**Worked example: the mean nearest-neighbour distance and density of crystals of three elements**

Here we look at 9 crystals of three elements. Their mean nearest-neighbour distance and density, as listed below, are results of calculations with SevenNet-0+D3(BJ), performed in SevenNet 0.13.0. Unlike the other columns, the mean atomic mass does not come from the calculations but from the formula of each crystal.

\begin{tabular}{lrrrr}
\hline
crystal & structure & mean atomic mass (u) & mean nearest-neighbour distance (Å) & density (g/cm³) \\
\hline
K2SnO3 & Pnma & 40.8 & 2.2290 & 3.8 \\
ZrHfS4 & P-3m1 & 66.3 & 2.5507 & 5.1 \\
CuBiO2 & R-3m & 76.1 & 1.9597 & 7.3 \\
Sb2Te2Se & R3m & 115.5 & 2.9530 & 6.5 \\
CdAl2O4 & spinel & 32.9 & 1.9725 & 5.1 \\
MgZn2O3 & P2\_1/m & 33.8 & 2.1170 & 5.8 \\
MgB2F8 & P-3m1 & 18.0 & 1.4590 & 2.6 \\
Zr2TeO3 & Pmm2 & 59.7 & 2.1688 & 5.1 \\
WMoSe4 & Amm2 & 99.3 & 2.5323 & 8.2 \\
\hline
\end{tabular}

Of the crystals in the table, Sb2Te2Se has the largest mean nearest-neighbour distance, 2.9530 Å, and MgB2F8 has the smallest, 1.4590 Å. When we compare mean nearest-neighbour distance and mean atomic mass, we find that the two tend to rise together: a larger mean nearest-neighbour distance mostly goes with a higher mean atomic mass. The tendency does not hold for every pair. Compare K2SnO3 and CuBiO2: K2SnO3 has the larger mean nearest-neighbour distance (2.2290 Å against 1.9597 Å), while its mean atomic mass is lower (40.8 u against 76.1 u). A similar mean nearest-neighbour distance does not imply a similar mean atomic mass, as CuBiO2 (1.9597 Å, 76.1 u) and CdAl2O4 (1.9725 Å, 32.9 u) show.